Calculated values: density of states near the Fermi level, bulk modulus and lattice parameter a of crystals with the Heusler structure

For 9 crystals with the Heusler structure, the density of states near the Fermi level, bulk modulus and lattice parameter a given below were calculated with r2SCAN using VASP.

```json
[
  {"crystal": "NbAlRu2", "DOS within 0.2 eV of the Fermi level (states/eV per atom)": 0.04, "bulk modulus (GPa)": 249.46, "a (Å)": 6.155},
  {"crystal": "MgAlAg2", "DOS within 0.2 eV of the Fermi level (states/eV per atom)": 0.19, "bulk modulus (GPa)": 92.23, "a (Å)": 6.454},
  {"crystal": "ZrCo2Sn", "DOS within 0.2 eV of the Fermi level (states/eV per atom)": 0.20, "bulk modulus (GPa)": 161.31, "a (Å)": 6.262},
  {"crystal": "TiCo2Sn", "DOS within 0.2 eV of the Fermi level (states/eV per atom)": 0.21, "bulk modulus (GPa)": 171.68, "a (Å)": 6.058},
  {"crystal": "MgCdAg2", "DOS within 0.2 eV of the Fermi level (states/eV per atom)": 0.25, "bulk modulus (GPa)": 81.28, "a (Å)": 6.642},
  {"crystal": "MnCo2Ge", "DOS within 0.2 eV of the Fermi level (states/eV per atom)": 0.31, "bulk modulus (GPa)": 211.73, "a (Å)": 5.687},
  {"crystal": "HgPd2Sb", "DOS within 0.2 eV of the Fermi level (states/eV per atom)": 0.37, "bulk modulus (GPa)": 122.92, "a (Å)": 6.640},
  {"crystal": "Al2NiRu", "DOS within 0.2 eV of the Fermi level (states/eV per atom)": 0.39, "bulk modulus (GPa)": 199.95, "a (Å)": 5.850},
  {"crystal": "FeRu2Sn", "DOS within 0.2 eV of the Fermi level (states/eV per atom)": 0.50, "bulk modulus (GPa)": 220.95, "a (Å)": 6.190}
]
```

- Of all entries, the highest bulk modulus belongs to NbAlRu2 (249.46 GPa) and the lowest bulk modulus to MgCdAg2 (81.28 GPa).
- Where the lattice parameter a is larger, the bulk modulus is usually lower.
- One departure from the trend concerns NbAlRu2 and MnCo2Ge. The lattice parameter a is 6.155 Å for NbAlRu2 and 5.687 Å for MnCo2Ge, while the bulk modulus is 249.46 GPa and 211.73 GPa respectively, so the bulk modulus of NbAlRu2 is higher.